## Calculated volume per atom and density across crystals of space group I4/mmm

Here are 10 crystals of space group I4/mmm with their volume per atom and density. None of these numbers were measured. They come from LDA calculations run in VASP.

```
crystal	volume per atom (Å³)	density (g/cm³)
MnAu2	15.5	16.1
Hf	20.7	14.3
Pd	14.2	12.5
WSi2	13.2	10.1
Ba2IrO4	14.8	8.5
YbC2	12.9	8.5
PbC2	17.6	7.3
Ga3Sb	20.1	6.8
LaH3	10.2	5.8
Rb	76.8	1.8
```

The density and the volume per atom vary here without a clear connection. Density is mass per volume, and this holds atom by atom too. It is the mean atomic mass over the volume per atom. In u and Å³, multiplying by 1.6605 gives g/cm³. Measured volumes are usually a bit larger than those from LDA. This makes the calculated densities slightly too high.